Computed volume per atom, maximum zone-centre phonon frequency without LO shift and band gap of crystals that contain lithium

This entry records volume per atom, maximum zone-centre phonon frequency without LO shift and band gap of 13 crystals that contain lithium. The values were calculated with PBEsol, using VASP.

| crystal | volume per atom (Å³) | max. phonon at Γ, no LO shift (cm⁻¹) | band gap (eV) |
|---|---|---|---|
| Li2NbSe2 (P-4m2) | 20.49 | 415 | 0.0 |
| LiAg2Sb (Heusler) | 18.27 | 251 | 0.0 |
| LiBrF (I4/mmm) | 17.03 | 470 | 0.3 |
| LiAgB2Te4 (I-4) | 23.12 | 540 | 1.3 |
| Li3BiO4 (I-42m) | 11.94 | 599 | 1.4 |
| LiIO4 (I4_1/a) | 12.02 | 788 | 1.5 |
| Na2Li2SeO (R3m) | 16.53 | 442 | 1.6 |
| Li2CuI3 (P-3m1) | 24.35 | 317 | 1.6 |
| KLiTa2O6 (Cmmm) | 12.34 | 915 | 2.2 |
| CsLiSe (P4/nmm) | 28.01 | 347 | 2.4 |
| KLiO2 (P6_3/mmc) | 13.20 | 789 | 2.6 |
| Li2SnF6 (P-31m) | 10.78 | 551 | 5.1 |
| CaLiAlF6 (P312) | 11.59 | 578 | 7.8 |

At the top of the range in volume per atom stood CsLiSe with 28.01 Å³, and at the bottom Li2SnF6 with 10.78 Å³. In most pairs of crystals, the one with the higher maximum zone-centre phonon frequency without LO shift had the smaller volume per atom. The comparison of KLiTa2O6 with Li2SnF6 ran the other way. With 915 cm⁻¹ against 551 cm⁻¹, KLiTa2O6 had the higher maximum zone-centre phonon frequency without LO shift, yet its volume per atom of 12.34 Å³ was larger than the 10.78 Å³ of Li2SnF6. A further case was recorded for KLiO2 and CaLiAlF6. Of the two, KLiO2 had the higher maximum zone-centre phonon frequency without LO shift, at 789 cm⁻¹ against 578 cm⁻¹. Its volume per atom, however, was larger: 13.20 Å³ for KLiO2 against 11.59 Å³ for CaLiAlF6. The 3 crystals that contain selenium had a mean volume per atom of 21.68 Å³, the others one of 15.46 Å³.